For this report I calculated the formation energy, density, elastic constant C11 and Debye temperature of 10 crystals that contain silver, using PET-OMat-S in UPET 0.3.1, and the results are gathered in the table below.

<table>
<tr><th>crystal</th><th>structure</th><th>formation energy (eV/atom)</th><th>density (g/cm³)</th><th>C11 (GPa)</th><th>elastic Debye temperature (K)</th></tr>
<tr><td>Cs5AgSe3</td><td>P-62m</td><td>-0.888</td><td>3.87</td><td>20.42</td><td>67</td></tr>
<tr><td>In2NiAg</td><td>Heusler</td><td>0.038</td><td>9.09</td><td>103.94</td><td>168</td></tr>
<tr><td>Al3CoNiAg</td><td>P3m1</td><td>-0.349</td><td>6.35</td><td>236.43</td><td>391</td></tr>
<tr><td>CoCu3Ag</td><td>I4mm</td><td>0.148</td><td>9.23</td><td>212.36</td><td>314</td></tr>
<tr><td>MgAg2</td><td>cubic Laves</td><td>-0.084</td><td>6.68</td><td>77.99</td><td>201</td></tr>
<tr><td>NdFeAgSi3</td><td>P-6m2</td><td>-0.220</td><td>6.55</td><td>114.38</td><td>286</td></tr>
<tr><td>LiAgPbN2</td><td>P-4m2</td><td>0.584</td><td>7.42</td><td>122.99</td><td>194</td></tr>
<tr><td>Y2GaAg</td><td>P4/mmm</td><td>-0.482</td><td>6.26</td><td>75.42</td><td>228</td></tr>
<tr><td>Al2Ni2Ag</td><td>R-3m</td><td>-0.120</td><td>6.70</td><td>176.00</td><td>363</td></tr>
<tr><td>InAg2BSe4</td><td>I-4</td><td>-0.241</td><td>5.65</td><td>73.41</td><td>203</td></tr>
</table>

The Debye temperature ranges from 67 K for Cs5AgSe3 up to 391 K for Al3CoNiAg. Broadly speaking, the elastic constant C11 and the Debye temperature rise together, though there are some exceptions. In2NiAg goes against this. Its elastic constant C11 is higher than that of InAg2BSe4 (103.94 GPa against 73.41 GPa), yet its Debye temperature is lower (168 K against 203 K). A further exception is found with LiAgPbN2 and Y2GaAg. Here LiAgPbN2 has the higher elastic constant C11 (122.99 GPa against 75.42 GPa), yet its Debye temperature is lower than that of Y2GaAg (194 K against 228 K). This type of calculation does not establish that every crystal listed can be made. Some of them exist only on paper.